The table below lists 13 films with (0001) faces with their minimum direct gap, electron affinity and ionisation energy, all of them calculated with LAK in VASP. The geometries used here come from an earlier relaxation with PBE.

```
crystal          crystal structure                     film  minimum direct gap (eV)  electron affinity (eV)  ionisation energy (eV)
Ge(0001)                  P6_3/mmc         13.3 Å, H-capped                    0.689                    3.89                   4.576
MgTiO3(0001)                     –   9 Å, Ti at the surface                    2.834                    1.91                   4.638
Rh2S3(0001)                   R-3c                    7.9 Å                    0.699                    4.92                   5.345
Mg2TiSnO6(0001)                  –   9 Å, Sn at the surface                    2.541                    3.42                   5.965
Si3N4(0001)                 P6_3/m                    7.3 Å                    2.413                    3.60                   6.016
Lu2SeO2(0001)                    –  12 Å, Se at the surface                    1.950                    4.76                   6.288
Sn3N4(0001)                 P6_3/m                    3.5 Å                    1.567                    4.87                   6.313
Al2O3(0001)                   R-3c                    8.7 Å                    5.461                    1.60                   7.042
Lu2O3(0001)                      –   12 Å, O at the surface                    4.622                    2.55                   7.073
Mg2TiGeO6(0001)                  –   9 Å, Ge at the surface                    4.048                    3.69                   7.634
Mg2TiSiO6(0001)                  –   9 Å, Si at the surface                    4.014                    3.66                   7.678
Lu2SO2(0001)                     –   12 Å, S at the surface                    3.156                    4.82                   7.723
SiO2(0001)                  P3_221                    9.2 Å                    4.168                    4.62                   8.753
```

Of all the crystals here, the minimum direct gap is largest for Al2O3(0001) (5.461 eV) and smallest for Ge(0001) (0.689 eV). There is a tendency here: where the minimum direct gap is larger, the ionisation energy is usually higher too.

An exception is MgTiO3(0001): its minimum direct gap is larger than that of Sn3N4(0001) (2.834 eV against 1.567 eV), yet its ionisation energy is lower (4.638 eV against 6.313 eV). The 9 crystals that contain oxygen have a mean minimum direct gap of 3.644 eV, while the others average 1.342 eV.